## Calculated maximum atomic spin moment and lattice parameter a for crystals of space group P-31c

What follows is a table of maximum atomic spin moment and lattice parameter a for 10 crystals of space group P-31c, computed with PBE+U in VASP.

```
crystal	max. spin moment of an atom (μB)	a (Å)
SrVTlF6	1.89	6.16
FeAgPbF6	4.42	5.86
GaTlNiF6	1.86	5.64
NaCaCrF6	2.91	5.50
LiCrAgF6	2.88	5.46
MnCdCuF6	4.64	5.45
CaMnCuF6	4.64	5.43
LiVPbF6	1.89	5.34
NaMgNiF6	2.33	5.24
MgVCuF6	1.96	5.20
```

Averaged over the 3 crystals that contain vanadium, the maximum atomic spin moment is 1.91 μB. For the remaining crystals the mean is 3.38 μB. In this table the maximum atomic spin moment and the lattice parameter a show no clear relation to each other.